# Crystals that contain aluminium: formation energy, longitudinal speed of sound and bulk modulus

The table lists the formation energy, longitudinal speed of sound and bulk modulus of 6 crystals that contain aluminium, calculated with MACE-MPA-0 in MACE 0.3.16.

| crystal | structure | formation energy (eV/atom) | longitudinal speed of sound (km/s) | bulk modulus (GPa) |
|---|---|---|---|---|
| Mg2ScAl3O8 | R-3m | -3.1647 | 9.14 | 172.50 |
| Al2Ga2SiO8 | C2/m | -2.6337 | 8.31 | 172.78 |
| Ti4AlN5 | R-3m | -1.6335 | 9.25 | 238.42 |
| AlIn3S6 | R3 | -0.6285 | 5.05 | 77.69 |
| Al4AsP3 | Amm2 | -0.5923 | 7.49 | 94.58 |
| Ti3Al8Mo | Amm2 | -0.3737 | 7.41 | 131.02 |

Ti3Al8Mo has the highest formation energy, at -0.3737 eV/atom. Mg2ScAl3O8 has the lowest, at -3.1647 eV/atom. The longitudinal speed of sound mostly runs against the formation energy. A crystal whose formation energy is higher usually has a lower longitudinal speed of sound. Compare Ti4AlN5 and Mg2ScAl3O8: the formation energy of Ti4AlN5 is higher (-1.6335 eV/atom against -3.1647 eV/atom), while its longitudinal speed of sound of 9.25 km/s is higher than the 9.14 km/s of Mg2ScAl3O8.